# Density and volume per atom of crystals that contain indium

For 9 crystals that contain indium, the table gives the density and volume per atom. The calculations used PBE as implemented in the unnamed plane-wave code.

```
crystal,density (g/cm³),volume per atom (Å³)
InSb3 (P4/mmm),7.1,27.89
In3Sb2 (R-3m),6.6,29.48
In3BiSb2 (P3m1),5.8,37.75
GaInSe (P4/mmm),5.1,28.67
TaInS3 (cubic perovskite),5.7,22.71
InH (P6/mmm),5.7,16.94
In3O (Cu3Au type),6.8,22.11
GaInN2 (P3m1),6.4,13.88
InRh (CsCl type),10.7,16.96
```

We find no clear link between the volume per atom and the density here. Density equals the mean atomic mass divided by the volume per atom. The mass is taken in u and the volume in Å³. A factor of 1.6605 then gives g/cm³.